# Electron affinity and band gap in films that contain gallium

Here we compare electron affinity and band gap for 10 films that contain gallium. The values come from calculations with HSEsol, run in VASP. Before these calculations, the crystal structures had been relaxed with another method, r2SCAN.

\begin{tabular}{lrrrr}
\hline
crystal & crystal structure & film & electron affinity (eV) & band gap (eV) \\
\hline
LiGaPb2O6(10-10) & P-31m & 4.7 Å & 5.627 & 1.38 \\
Ga2AsP(11-20) & R3m & 5.9 Å & 4.759 & 0.91 \\
AlGaSbAs(11-20) & R3m & 6.3 Å & 4.733 & 0.67 \\
GaIn2AsP2(010) & Cc & 6.2 Å & 4.613 & 1.09 \\
GaIn2Sb3(010) & Imm2 & 20.3 Å & 4.115 & 0.74 \\
Ga2GeS(110) & I-42d & 15.8 Å & 3.809 & 1.52 \\
GaIn4As5(100) & I-4 & 14.2 Å & 3.709 & 1.30 \\
GaCuS2(110) & I-42d & 7.5 Å & 3.581 & 2.63 \\
ScGaO3(001) & Pnma & 10.0 Å & 3.080 & 4.41 \\
Sc5GaN6(010) & C2/m & 14.1 Å & 2.395 & 1.54 \\
\hline
\end{tabular}

There is a tendency here. Crystals with a larger band gap mostly show a smaller electron affinity. Not every crystal fits. LiGaPb2O6(10-10) has a larger band gap than GaIn2Sb3(010) (1.38 eV against 0.74 eV), but a larger electron affinity (5.627 eV against 4.115 eV). Compare Ga2GeS(110) with Sc5GaN6(010). Their band gap values, 1.52 eV and 1.54 eV, nearly match. Their electron affinity values, 3.809 eV and 2.395 eV, clearly do not. At the top of the range is LiGaPb2O6(10-10), with the largest electron affinity: 5.627 eV. At the bottom is Sc5GaN6(010), with 2.395 eV.